Here we look at 7 films with (110) faces. Their surface energy and minimum direct gap were calculated with PBEsol in VASP and are given in the table.

```json
[
  {"crystal": "CuI(110)", "crystal structure": "zinc blende", "film": "10.5 Å", "surface energy (J/m²)": 0.16, "minimum direct gap (eV)": 1.6},
  {"crystal": "PbS(110)", "crystal structure": "rock salt", "film": "4.2 Å", "surface energy (J/m²)": 0.26, "minimum direct gap (eV)": 1.9},
  {"crystal": "Ca2Ge3O8(110)", "crystal structure": "C2/m", "film": "15.4 Å", "surface energy (J/m²)": 0.97, "minimum direct gap (eV)": 3.0},
  {"crystal": "ScAl2InN4(110)", "crystal structure": "Imma", "film": "4.3 Å", "surface energy (J/m²)": 1.08, "minimum direct gap (eV)": 1.3},
  {"crystal": "Sc4AlN5(110)", "crystal structure": "I4/mmm", "film": "8.8 Å", "surface energy (J/m²)": 1.21, "minimum direct gap (eV)": 0.3},
  {"crystal": "Sc4InN5(110)", "crystal structure": "I4/mmm", "film": "6.8 Å", "surface energy (J/m²)": 1.22, "minimum direct gap (eV)": 0.9},
  {"crystal": "AlN(110)", "crystal structure": "rock salt", "film": "5.7 Å", "surface energy (J/m²)": 3.29, "minimum direct gap (eV)": 0.8}
]
```

Crystals with a higher surface energy mostly have a smaller minimum direct gap. Ca2Ge3O8(110) and CuI(110) go against this. Although Ca2Ge3O8(110) has the higher surface energy of the two, 0.97 J/m² against 0.16 J/m², its minimum direct gap is larger, 3.0 eV against 1.6 eV.